The table lists the change in volume per atom and distance to the site's neighbours of 9 point defects in crystals that contain actinium, all calculated with r2SCAN in the unnamed code.

| crystal | crystal structure | defect | change in volume (%) | mean distance to neighbours (Å) |
|---|---|---|---|---|
| AcCl3 | P6_3/m | 25% Sr | -0.419 | 3.058 |
| AcH2 | fluorite | N-doped, cell of 48 atoms | 0.889 | 2.469 |
| AcBa3 | P6_3/mmc | La-doped, cell of 24 atoms | -2.320 | 4.192 |
| Ac | fcc | 3.7% Cs | 1.660 | 4.149 |
| Ac4LiHgGe2 | R-3m | 6.25% Ba | 0.324 | 3.463 |
| Ac2BrClO2 | P4mm | I-doped, cell of 24 atoms | 3.757 | 3.765 |
| Ac2ZnPb | Heusler | La-doped, cell of 32 atoms | -0.695 | 3.462 |
| AcN | wurtzite | La-doped, cell of 36 atoms | -0.696 | 2.462 |
| Ac3In | P6_3/mmc | Hf-doped, cell of 24 atoms | -2.341 | 3.663 |

The change in volume per atom does not follow the distance to the site's neighbours in any clear way within this set. For La-doped AcBa3 and Ac with 3.7% Cs, the distances to the site's neighbours almost match at 4.192 Å and 4.149 Å, yet the changes in volume per atom are clearly apart, -2.320 % against 1.660 %. The largest distance to the site's neighbours belongs to La-doped AcBa3 (4.192 Å), the smallest distance to the site's neighbours to La-doped AcN (2.462 Å).